Calculated distance to the site's neighbours and change in volume per atom of point defects in crystals that contain lanthanum

We calculated the distance to the site's neighbours and change in volume per atom of 12 point defects in crystals that contain lanthanum with SevenNet-l3i5, using SevenNet, and list them in the following table.

<table>
<tr><th>crystal</th><th>crystal structure</th><th>defect</th><th>mean distance to neighbours (Å)</th><th>change in volume (%)</th></tr>
<tr><td>LaAlO3</td><td>R-3c</td><td>Na-doped, cell of 40 atoms</td><td>2.754</td><td>-0.58</td></tr>
<tr><td>LaAuO2</td><td>R-3m</td><td>25% Ni</td><td>1.790</td><td>-1.78</td></tr>
<tr><td>La3GaO</td><td>Pm-3m</td><td>N-doped, cell of 35 atoms</td><td>2.503</td><td>0.54</td></tr>
<tr><td>LaY3O6</td><td>P3m1</td><td>Ca-doped, cell of 40 atoms</td><td>2.313</td><td>0.49</td></tr>
<tr><td>LaIrSi3</td><td>I4mm</td><td>16.7% Al</td><td>2.657</td><td>1.94</td></tr>
<tr><td>LaCuTeO</td><td>P4/nmm</td><td>25% Mg</td><td>2.868</td><td>3.59</td></tr>
<tr><td>LaYRh6B2</td><td>P4/mmm</td><td>16.7% Ir</td><td>2.145</td><td>0.18</td></tr>
<tr><td>LaTe</td><td>rock salt</td><td>I-doped, cell of 32 atoms</td><td>3.308</td><td>-0.03</td></tr>
<tr><td>Li6LaYBi4</td><td>P2/m</td><td>Se-doped, cell of 24 atoms</td><td>3.152</td><td>-1.34</td></tr>
<tr><td>LaHO</td><td>P4/nmm</td><td>N-doped, cell of 24 atoms</td><td>2.411</td><td>0.25</td></tr>
<tr><td>LaRu2</td><td>cubic Laves</td><td>Pt-doped, cell of 24 atoms</td><td>2.859</td><td>0.81</td></tr>
<tr><td>BaLaAlS4</td><td>P2_1/m</td><td>Sc-doped, cell of 28 atoms</td><td>2.703</td><td>-1.74</td></tr>
</table>

Within these crystals, the distance to the site's neighbours gives little guide to the change in volume per atom. LaAuO2 with 25% Ni sits at the bottom of the change in volume per atom range with -1.78 %, and LaCuTeO with 25% Mg at the top with 3.59 %. LaCuTeO with 25% Mg and Pt-doped LaRu2 nearly match in distance to the site's neighbours (2.868 Å, 2.859 Å) but not in change in volume per atom (3.59 %, 0.81 %).